# Table of formation energy, density and volume per atom for crystals of space group Pmc2_1 that contain germanium

We calculated the formation energy, density and volume per atom of 8 crystals of space group Pmc2_1 that contain germanium with LDA, using VASP, and list them in the following table. The mean atomic mass is taken from the formulas. It is not an output of the calculations.

```
crystal,formation energy (eV/atom),density (g/cm³),mean atomic mass (u),volume per atom (Å³)
NaGe3P3,-0.1681,3.70,47.69,21.40
LiGe3P3,-0.1884,3.92,45.39,19.25
KGe3P3,-0.2018,3.46,49.99,23.97
CsGe3P3,-0.2076,4.05,63.39,26.00
Ni3PtGe4,-0.4151,10.12,82.71,13.57
Ni2SiGe,-0.4837,7.43,54.53,12.19
NiPdSiGe,-0.5081,8.13,66.46,13.57
Cs2GePbI6,-1.2428,5.52,130.71,39.32
```

Values of formation energy range from −1.2428 eV/atom for Cs2GePbI6 to −0.1681 eV/atom for NaGe3P3. Crystals with a higher mean atomic mass tend to have a lower formation energy. NaGe3P3 runs against this trend: its mean atomic mass is higher than that of LiGe3P3 (47.69 u against 45.39 u), yet its formation energy is higher (−0.1681 eV/atom against −0.1884 eV/atom).